Calculated values: effective hole mass and effective electron mass of crystals that contain cadmium

We calculated the effective hole mass and effective electron mass of 10 crystals that contain cadmium with r2SCAN+rVV10 in VASP 6.6.1. The table collects the results. Structural relaxation was carried out beforehand with PBE. The column of mean atomic mass comes from the formula, not from the calculations.

| crystal | structure | hole mass (mₑ) | electron mass (mₑ) | mean atomic mass (u) |
|---|---|---|---|---|
| SrCd4PbO6 | Cmmm | 0.8 | 0.265 | 70.04 |
| CdSi2SnO7 | C2 | 1.8 | 0.366 | 36.30 |
| CdPb3Te3S | Pmm2 | 0.5 | 0.447 | 143.61 |
| MgCd2Te2Se | P3m1 | 0.3 | 0.115 | 97.22 |
| BeCd2Te2Se | P3m1 | 0.3 | 0.123 | 94.67 |
| ZnCd2Te2Se | P3m1 | 0.2 | 0.090 | 104.06 |
| CdPbSe2 | P3m1 | 0.6 | 0.364 | 119.39 |
| MnCdTe2 | P3m1 | 0.3 | 0.101 | 105.64 |
| CdPbTe2 | P3m1 | 0.5 | 0.327 | 143.70 |
| CdTe | wurtzite | 0.2 | 0.085 | 120.00 |

Among these crystals, CdPb3Te3S has the largest effective electron mass, at 0.447 mₑ, and CdTe the smallest effective electron mass, at 0.085 mₑ. The crystals with a larger effective electron mass mostly also have a larger effective hole mass. One exception is CdPb3Te3S, whose effective electron mass (0.447 mₑ) is larger than that of SrCd4PbO6 (0.265 mₑ) while its effective hole mass (0.5 mₑ) is smaller than that of SrCd4PbO6 (0.8 mₑ). Crystals that contain lead (4 in the table) average 0.351 mₑ in effective electron mass, the others 0.147 mₑ.